Point defects in crystals that contain tantalum: change in volume per atom and distance to the site's neighbours

We look at 14 point defects in crystals that contain tantalum. Their change in volume per atom and distance to the site's neighbours were calculated with LDA. The code was GPAW 26.7.0.

```
crystal	crystal structure	defect	change in volume (%)	mean distance to neighbours (Å)
TaPbS2	P6_3/mmc	Bi-doped, cell of 32 atoms	0.103	2.8455
ZrTaNb2N4	P3m1	Bi-doped, −2.4% biaxial strain in the (0001) plane, cell of 32 atoms	1.645	2.3594
TaNb3Co8	P-4m2	Hf-doped, cell of 24 atoms	0.725	2.7942
HfTaC2	R-3m	Y-doped, cell of 28 atoms	1.435	2.3483
TaWS4	P-3m1	12.5% As	0.174	2.7586
TaMoN2	Pmm2	25% O	1.683	2.2297
Ta2VN3	P-6	25% Nb, −2.25% biaxial strain in the (0001) plane	-0.126	2.0962
TaVC2	R-3m	Ti-doped, cell of 28 atoms	-0.823	2.1448
Ta2O5	Cmmm	5% N	0.567	1.9170
TaSi3Ge4	P-43m	8.33% Al	0.293	2.5004
TiTaSi2	P-6m2	25% Zr	2.763	2.8117
Li2ScTa	Pmm2	25% Zn	-4.108	2.8539
Ta3Pb	Pm-3n	16.7% Nb	-0.038	3.0612
Ta	bcc	6.25% Y	2.652	2.9206
```

Knowing the distance to the site's neighbours of a crystal here does not help to guess its change in volume per atom. The distance to the site's neighbours of TiTaSi2 with 25% Zr is 2.8117 Å. For Li2ScTa with 25% Zn, it is 2.8539 Å, nearly the same. But the change in volume per atom values are 2.763 % and −4.108 %.